## Ionisation energy and band gap of selected films that contain sodium

The table below lists ionisation energy and band gap for 10 films that contain sodium, calculated with r2SCAN in GPAW.

```
crystal        crystal structure    film  ionisation energy (eV)  band gap (eV)
NaBr(110)              rock salt   4.2 Å                     6.5           4.65
Na2PtH6(110)               Fm-3m   5.1 Å                     6.4           4.59
NaHS(001)                 P2_1/m  11.6 Å                     5.4           3.91
NaLiSiH6(110)              F-43m   5.0 Å                     5.2           2.74
NaMgSb(101)               P4/nmm  11.8 Å                     4.9           0.93
NaHO(010)                 P2_1/m   6.8 Å                     4.4           3.30
NaCuSe(100)               P4/nmm  10.1 Å                     3.6           0.49
NaAlGe(100)               P4/nmm   8.3 Å                     3.3           0.19
KNaTe(001)                  Pnma   4.6 Å                     3.3           2.33
Na3Bi(0001)             P6_3/mmc  14.4 Å                     2.8           0.47
```

There is a positive tendency between ionisation energy and band gap. Where the ionisation energy is higher, the band gap is mostly larger too. NaCuSe(100) and KNaTe(001) do not fit the tendency. The ionisation energy of NaCuSe(100) is higher (3.6 eV against 3.3 eV), while its band gap is smaller (0.49 eV against 2.33 eV).

Ionisation energy ranges from 2.8 eV for Na3Bi(0001) to 6.5 eV for NaBr(110). Splitting the table, the 4 crystals that contain hydrogen average 5.4 eV in ionisation energy, against 4.1 eV for all others.